We ran EAM in LAMMPS on 11 films with (11-20) faces that contain copper. What came out is the surface energy and mean nearest-neighbour distance you see in the table.

| crystal | crystal structure | film | surface energy (J/m²) | mean nearest-neighbour distance (Å) |
|---|---|---|---|---|
| AlCu2Ag2(11-20) | R3m | 8.4 Å | 1.240 | 2.610 |
| Al7Cu(11-20) | R-3m | 7.1 Å | 1.125 | 2.723 |
| Cu(11-20) | hcp | 5.1 Å | 2.106 | 2.514 |
| FeCu(11-20) | R-3m | 8.7 Å | 1.704 | 2.505 |
| Cu2Ag(11-20) | P-3m1 | 4.0 Å | 1.427 | 2.532 |
| TiCu(11-20) | WC type | 8.1 Å | 1.663 | 2.660 |
| AlCoCu(11-20) | P3m1 | 6.7 Å | 1.615 | 2.521 |
| NiCu(11-20) | R-3m | 5.0 Å | 2.811 | 2.489 |
| AlCu(11-20) | R-3m | 5.5 Å | 1.427 | 2.557 |
| CoCu2(11-20) | CdI2 type | 5.0 Å | 1.894 | 2.466 |
| CoCu(11-20) | WC type | 6.1 Å | 1.970 | 2.471 |

For the surface energy, the two ends are NiCu(11-20) at 2.811 J/m² and Al7Cu(11-20) at 1.125 J/m². Now compare the surface energy with the mean nearest-neighbour distance. A higher surface energy mostly comes with a smaller mean nearest-neighbour distance. Here's an exception. The surface energy of TiCu(11-20), 1.663 J/m², is higher than the 1.427 J/m² of Cu2Ag(11-20). Even so, the mean nearest-neighbour distance of TiCu(11-20) is larger: 2.660 Å, where Cu2Ag(11-20) has 2.532 Å.